**Formation energy, density and volume per atom across crystals that contain carbon**

What we had here were 8 crystals that contain carbon, and for each of them we calculated the formation energy, density and volume per atom with PBEsol, using the unnamed plane-wave code.

| crystal | formation energy (eV/atom) | density (g/cm³) | volume per atom (Å³) |
|---|---|---|---|
| Si9SnC2 (Cm) | 0.3475 | 3.330 | 16.436 |
| Hf3Al4C6 (R-3m) | −0.5160 | 7.762 | 11.774 |
| Ta7NbC2N2 (Pm) | −0.8152 | 14.539 | 13.435 |
| SiGe2C (P3m1) | 0.4377 | 4.828 | 15.939 |
| Si5C3 (R3m) | 0.1929 | 3.000 | 12.208 |
| TiTa3C4 (I4/mmm) | −0.7946 | 12.390 | 10.701 |
| ZrTaC2 (C2/m) | −0.8429 | 10.480 | 11.733 |
| LiNiBC (P4/nmm) | 0.5307 | 3.424 | 10.725 |

We saw formation energy run against density in the main, so that a higher density usually went with a lower formation energy. One exception was SiGe2C against Si5C3. SiGe2C had the higher density (4.828 g/cm³ against 3.000 g/cm³), yet its formation energy was higher, 0.4377 eV/atom against 0.1929 eV/atom. Of all the crystals, Ta7NbC2N2 had the highest density, 14.539 g/cm³, and Si5C3 had the lowest density, 3.000 g/cm³.